### Single layers that contain selenium: band gap, ionisation energy and electron affinity

I ran MS2 calculations in GPAW for 18 single layers that contain selenium. The table gives the resulting band gap, ionisation energy and electron affinity for each of them. Before these calculations, I relaxed the crystal structures with a different method, PBE.

| crystal | band gap (eV) | ionisation energy (eV) | electron affinity (eV) |
|---|---|---|---|
| SiGeSe2S2 | 0.350 | 6.175 | 5.82 |
| GeSnSe4 | 0.467 | 6.030 | 5.56 |
| GeSnSe2S2 | 0.516 | 6.104 | 5.59 |
| Sb2Se3 | 0.658 | 5.607 | 4.95 |
| In2Se3 | 0.700 | 6.439 | 5.74 |
| HfSe2 | 0.803 | 5.829 | 5.03 |
| As2Se3 | 0.825 | 5.549 | 4.72 |
| GeBiSbSe4 | 0.908 | 5.667 | 4.76 |
| Bi2Se3 | 1.008 | 6.138 | 5.13 |
| VReSe4 | 1.059 | 5.309 | 4.25 |
| SnSe | 1.154 | 4.774 | 3.62 |
| GeSe | 1.226 | 4.622 | 3.40 |
| Ge4Se3S | 1.322 | 4.697 | 3.38 |
| Ge2SeS | 1.451 | 4.805 | 3.35 |
| PtSe2 | 1.513 | 5.895 | 4.38 |
| WMoSe2S2 | 1.581 | 5.630 | 4.05 |
| Ge4SeS3 | 1.640 | 4.965 | 3.33 |
| Y2Se3 | 2.405 | 6.968 | 4.56 |

On the whole, band gap falls as electron affinity rises in this table, though not in every case. Compare Y2Se3 with GeSe: with electron affinity values of 4.56 eV and 3.40 eV, the electron affinity of Y2Se3 is larger. Its band gap, however, is larger, at 2.405 eV against 1.226 eV. I also find an exception in PtSe2 and SnSe. With a larger electron affinity than SnSe (4.38 eV versus 3.62 eV), PtSe2 still has a larger band gap, 1.513 eV versus 1.154 eV. Averaged over the 3 crystals that contain tin, the band gap is 0.712 eV, against 1.163 eV for the rest. Of all entries, Y2Se3 has the largest band gap, at 2.405 eV, and SiGeSe2S2 the smallest, at 0.350 eV.